Calculated values of volume per atom and formation energy follow for 11 crystals of four elements. Method: MACE-MPA-0. Program: MACE. The mean atomic mass is not a calculated result. It follows from the formula.

```
crystal      structure  mean atomic mass (u)  volume per atom (Å³)  formation energy (eV/atom)
CaNiPCl          I-4m2                 41.30                21.275                     -0.7257
Mg2Cd2AgAu       P-6m2                 96.38                20.032                     -0.2138
TiMnSbAs          P3m1                 74.87                18.899                     -0.4134
Si4Ge2Sn3C5         Cm                 48.13                15.652                      0.2954
CoPdSiGe          P4mm                 66.52                13.526                     -0.2821
MgSnBi2O6       P4/mmm                 65.70                12.940                     -1.5605
TiAlBi2O6         Amm2                 58.88                12.588                     -2.1987
HfNbCN            P3m1                 74.35                11.584                     -1.0867
Hf6NbVN8          P2/m                 82.93                11.270                     -1.6137
Zr2SiGeO8         Imm2                 34.26                11.123                     -2.7465
Ti3Nb2C2N3         R3m                 39.55                10.324                     -1.1729
```

In most cases, a higher formation energy goes with a larger volume per atom. Compare Si4Ge2Sn3C5 and CaNiPCl. Formation energy: 0.2954 eV/atom and -0.7257 eV/atom. Volume per atom: 15.652 Å³ and 21.275 Å³. So Si4Ge2Sn3C5 has the higher formation energy but the smaller volume per atom.

Compare also Ti3Nb2C2N3 with TiAlBi2O6. The formation energy is higher for Ti3Nb2C2N3 (-1.1729 eV/atom) than for TiAlBi2O6 (-2.1987 eV/atom). The volume per atom does not follow. It is smaller for Ti3Nb2C2N3 (10.324 Å³) than for TiAlBi2O6 (12.588 Å³). Mean formation energy: -2.1686 eV/atom for the 3 crystals that contain oxygen, -0.6516 eV/atom for the rest. The calculations say nothing about whether all these crystals can be made. Some exist only on paper.